**Calculated density of states near the Fermi level and lattice parameter a of crystals of space group P4/mmm that contain silicon**

All entries in the table come from r2SCAN+rVV10 calculations in VASP and give the density of states near the Fermi level and lattice parameter a of 9 crystals of space group P4/mmm that contain silicon.

| crystal | DOS within 0.2 eV of the Fermi level (states/eV per atom) | a (Å) |
|---|---|---|
| HfSiN2 | 0.38 | 3.135 |
| VWSi4 | 0.28 | 3.161 |
| WMoSi4 | 0.07 | 3.202 |
| NbWSi4 | 0.22 | 3.233 |
| TiTaSi2 | 0.54 | 3.612 |
| TaNbSi2 | 0.58 | 3.622 |
| HfTaSi2 | 0.47 | 3.694 |
| ZrTaSi2 | 0.48 | 3.715 |
| CoNiSi4 | 0.17 | 3.762 |

The largest lattice parameter a in the table belongs to CoNiSi4 (3.762 Å), the smallest lattice parameter a to HfSiN2 (3.135 Å). No clear trend connects lattice parameter a with density of states near the Fermi level in this set.